Listed are 11 films with (100) faces that contain sulfur with their mean nearest-neighbour distance and surface energy, all calculated with PET-MAD-S 1.6+D3(BJ) as implemented in UPET.

| crystal | crystal structure | film | mean nearest-neighbour distance (Å) | surface energy (J/m²) |
|---|---|---|---|---|
| Zn3SeS2(100) | Imm2 | 9.6 Å | 2.3022 | 0.7 |
| ZnCd2S3(100) | I-4m2 | 6.1 Å | 2.3922 | 0.7 |
| Zn2CdS3(100) | I-4m2 | 7.9 Å | 2.3136 | 0.6 |
| Zn5TeSeS3(100) | Imm2 | 8.0 Å | 2.3270 | 0.6 |
| Zn4CdSe4S(100) | Imm2 | 8.0 Å | 2.3738 | 0.6 |
| Cd2SeS(100) | Pmn2_1 | 6.4 Å | 2.5122 | 0.6 |
| Cu2SiS3(100) | Cmc2_1 | 16.2 Å | 2.1575 | 0.5 |
| CdHgS2(100) | Pmn2_1 | 4.2 Å | 2.4530 | 0.4 |
| MgHg2Te2S(100) | Imm2 | 8.9 Å | 2.6192 | 0.4 |
| In2TeS(100) | Pmn2_1 | 4.2 Å | 2.6531 | 0.3 |
| VBS4(100) | I-4 | 5.1 Å | 1.9833 | 0.1 |

The mean nearest-neighbour distance of In2TeS(100), 2.6531 Å, is the largest mean nearest-neighbour distance listed, while that of VBS4(100), 1.9833 Å, is the smallest mean nearest-neighbour distance. Knowing the surface energy of a crystal here says little about its mean nearest-neighbour distance.